Collected below are the density of states near the Fermi level and volume per atom of 8 crystals that contain silicon, obtained from PBEsol calculations carried out with VASP. Strictly speaking, the mean atomic mass is not an outcome of the calculations but a consequence of the composition given by the formula.

| crystal | DOS within 0.2 eV of the Fermi level (states/eV per atom) | mean atomic mass (u) | volume per atom (Å³) |
|---|---|---|---|
| Si3Ge3Sn4 (R3m) | 0.122 | 78 | 26.357 |
| Si4GeSn3 (P3m1) | 0.031 | 68 | 25.460 |
| Lu2Pd2Si (P4/mbm) | 0.490 | 118 | 18.949 |
| LiSiGe (R3m) | 0.287 | 36 | 18.582 |
| TiTaSi2 (P-6m2) | 0.415 | 71 | 15.124 |
| Ni2RuSi6 (P-3m1) | 0.258 | 43 | 13.600 |
| ReSi (P2_13) | 0.647 | 107 | 13.516 |
| Ni3Mo3SiGe2 (P-6) | 0.838 | 71 | 12.985 |

Crystals with a higher density of states near the Fermi level tend to have a smaller volume per atom. The tendency is not without exceptions. Thus Lu2Pd2Si has a higher density of states near the Fermi level than Ni2RuSi6 (0.490 states/eV per atom against 0.258 states/eV per atom), yet its volume per atom is larger: 18.949 Å³ compared with 13.600 Å³.